Here we collect the formation energy and mean nearest-neighbour distance of 15 crystals of space group Pmmm. Every value was calculated with PBE, using VASP 6.6.1.

```
crystal      formation energy (eV/atom)  mean nearest-neighbour distance (Å)
W2SiGe                           0.3584                                2.590
Sr2Zr2Te3O3                     -1.7493                                2.589
Sc4AlInIr2                      -0.7241                                2.862
ZrTi2VC4                        -0.7308                                2.153
NiIrW2                          -0.1132                                2.669
TaNb3O8                         -2.5667                                2.028
Na3InO2                         -0.9343                                2.288
Li7InO4                         -1.4358                                1.915
Sc3InN4                         -1.3223                                2.261
Al2AsP                          -0.2710                                2.547
Hf4CO3                          -1.9076                                2.257
HfTiW2O8                        -2.4492                                2.018
AuPd3Pt                         -0.0395                                2.785
AlCoNiPt                        -0.4667                                2.594
TiAl3Ru2                        -0.5176                                2.584
```

As a rule of thumb, the mean nearest-neighbour distance tends to be larger where the formation energy is higher. There are exceptions. Not all crystals follow this pattern. The formation energy is higher for W2SiGe (0.3584 eV/atom) than for Sc4AlInIr2 (-0.7241 eV/atom), whereas the mean nearest-neighbour distance of W2SiGe (2.590 Å) is smaller than that of Sc4AlInIr2 (2.862 Å). ZrTi2VC4 is a further exception. Its formation energy is higher than that of Sr2Zr2Te3O3 (-0.7308 eV/atom against -1.7493 eV/atom), yet its mean nearest-neighbour distance is smaller than that of Sr2Zr2Te3O3 (2.153 Å against 2.589 Å). Sc4AlInIr2 and ZrTi2VC4 have nearly the same formation energy (-0.7241 eV/atom and -0.7308 eV/atom), but their mean nearest-neighbour distance differs clearly (2.862 Å against 2.153 Å).